## Point defects in crystals that contain silicon: calculated distance to the site's neighbours and change in volume per atom

For this exercise we took 16 point defects in crystals that contain silicon and calculated their distance to the site's neighbours and change in volume per atom with PET-OMAD-S, using UPET. The results are in the table.

```
crystal      crystal structure                                              defect  mean distance to neighbours (Å)  change in volume (%)
TaSiAs                  P4/nmm                          Ga-doped, cell of 24 atoms                            2.581                   0.5
Si5Ge7                      R3                          As-doped, cell of 24 atoms                            2.475                   1.1
ZrTiSi2                 Pmn2_1                          Al-doped, cell of 32 atoms                            2.681                   0.8
PdPt3Si3Ge                  Pm   8.33% As, +1.5% biaxial strain in the (100) plane                            2.666                   0.6
Si4Sn3                     R3m                                            4.17% Al                            2.546                   0.5
Pt2MoSi3                Pmc2_1                                              25% Pd                            2.447                  −0.4
Ti2TaSi3C6                P3m1                                             16.7% N                            1.979                  −1.5
SrSi2                CdI2 type                          As-doped, cell of 27 atoms                            2.486                   0.5
Si5Ge3                   P-43m                          Ga-doped, cell of 32 atoms                            2.405                   0.4
Si4Sn                     C2/m                                              25% Bi                            2.690                   1.3
Si2GeC                     R3m  3.85% Al, +0.5% biaxial strain in the (0001) plane                            2.188                   0.3
Si7Ge                       Pm                          Ga-doped, cell of 32 atoms                            2.374                   0.2
Ti4Si7Ge                    C2                                            8.33% Hf                            2.730                   1.3
Ni2Ir3RuSi3               P3m1                          Ag-doped, cell of 36 atoms                            2.653                   0.9
TaWSi3Ge                  Amm2                          Sn-doped, cell of 36 atoms                            2.760                   1.8
Si4Ge                       Cm                          Al-doped, cell of 30 atoms                            2.432                   0.9
```

- The distance to the site's neighbours was largest for Sn-doped TaWSi3Ge at 2.760 Å and smallest for Ti2TaSi3C6 with 16.7% N at 1.979 Å.
- Next we compared the change in volume per atom with the distance to the site's neighbours. Crystals with a larger change in volume per atom mostly had a larger distance to the site's neighbours as well, though not in every case.
- The trend did not hold for every pair. Al-doped Si4Ge had the larger change in volume per atom (0.9 % against 0.5 %), yet its distance to the site's neighbours (2.432 Å) was smaller than that of Ga-doped TaSiAs (2.581 Å).